### Crystals of three elements: quasiparticle mass enhancement, Sommerfeld coefficient and maximum instantaneous d-shell moment

Listed below are the quasiparticle mass enhancement, Sommerfeld coefficient and maximum instantaneous d-shell moment of 12 crystals of three elements. The numbers come from calculations with PBEsol+DMFT as the method and w2dynamics 1.1.5 on the bands of Quantum ESPRESSO 7.5 as the code. Lattice and atomic positions were taken from an earlier relaxation carried out with r2SCAN. DMFT describes the paramagnet at 600 K.

```
crystal,structure,mass enhancement,Sommerfeld coefficient γ (mJ/(K²·mol of atoms)),max. instantaneous moment of a d shell (μB)
Co6NiPt,Pmm2,2.38,18.051,1.686
TiIrO3,R3c,2.11,6.897,1.362
Al3NiRh2,P-3m1,1.17,1.747,1.104
In2Ni3Sb,P6/mmm,1.26,1.684,0.972
TiTaSi,P4/nmm,1.12,1.497,1.627
Ta3VN5,Cm,1.66,1.388,1.803
ZrMoN2,P-6m2,1.05,1.087,1.663
NbMoB4,P6/mmm,1.09,1.064,1.742
ZrNbN2,P-6m2,1.02,0.844,1.575
NiPtSi2,Pmn2_1,1.08,0.671,0.981
Ni3IrSi8,Pm-3m,1.04,0.578,0.972
Y3TiN4,Cmmm,1.11,0.490,1.352
```

The Sommerfeld coefficient spans from 0.490 mJ/(K²·mol of atoms) for Y3TiN4 to 18.051 mJ/(K²·mol of atoms) for Co6NiPt. Crystals with a larger Sommerfeld coefficient tend to have a larger quasiparticle mass enhancement as well. The tendency does not hold for ZrMoN2 compared with Y3TiN4. With 1.087 mJ/(K²·mol of atoms) its Sommerfeld coefficient is larger than the 0.490 mJ/(K²·mol of atoms) of Y3TiN4, while its quasiparticle mass enhancement of 1.05 is smaller than 1.11.